Below are density of states near the Fermi level and net spin moment per atom for 7 films that contain cobalt. The values were computed with r2SCAN+rVV10, using the unnamed code. The calculations use structures relaxed earlier with PBE.

```
crystal,crystal structure,film,DOS within 0.2 eV of the Fermi level (states/eV per atom),net moment per atom (μB)
Al2CoRh(110),P4/mmm,6.2 Å,0.355,0.173
ScTaCo2(110),P4/mmm,13.1 Å,0.538,0.358
HfCo2Ni2As2(001),–,"8 Å, Co at the surface",0.830,0.536
LuMnCoSi2(100),I-4m2,7.7 Å,0.528,0.748
TaCo2(10-10),P6_3/mmc,4.1 Å,1.071,0.932
Co2PdPt(110),Pmmm,6.5 Å,0.898,1.250
CoRh(11-20),WC type,8.0 Å,0.862,1.535
```

Crystals with a larger net spin moment per atom mostly have a higher density of states near the Fermi level as well. CoRh(11-20) and TaCo2(10-10) depart from this. The net spin moment per atom of CoRh(11-20) is larger (1.535 μB against 0.932 μB), but its density of states near the Fermi level is lower (0.862 states/eV per atom against 1.071 states/eV per atom).